The values below are calculated, not measured. They give the band gaps of 6 crystals that contain arsenic, from WC runs in Elk 10.4.9. The crystal structures were relaxed beforehand with r2SCAN. Unlike the other columns, the mean atomic mass follows directly from the formula.

```
crystal        structure  mean atomic mass (u)  band gap (eV)
LiMgAs      half-Heusler                 35.39          1.262
Ga2AsP            Pmn2_1                 61.34          0.944
Al2AgAsSe2         I-4m2                 65.78          0.802
GaIn3SbAs3          Pmm2                 95.09          0.000
In3Sb2As           I-4m2                110.48          0.000
Cs3As              Fm-3m                118.41          0.602
```

In most cases, a crystal with a larger band gap has a lower mean atomic mass. This is a tendency, not a law. Compare Cs3As and GaIn3SbAs3: band gap 0.602 eV and 0.000 eV, mean atomic mass 118.41 u and 95.09 u. Here the crystal with the larger band gap has the higher mean atomic mass, against the trend.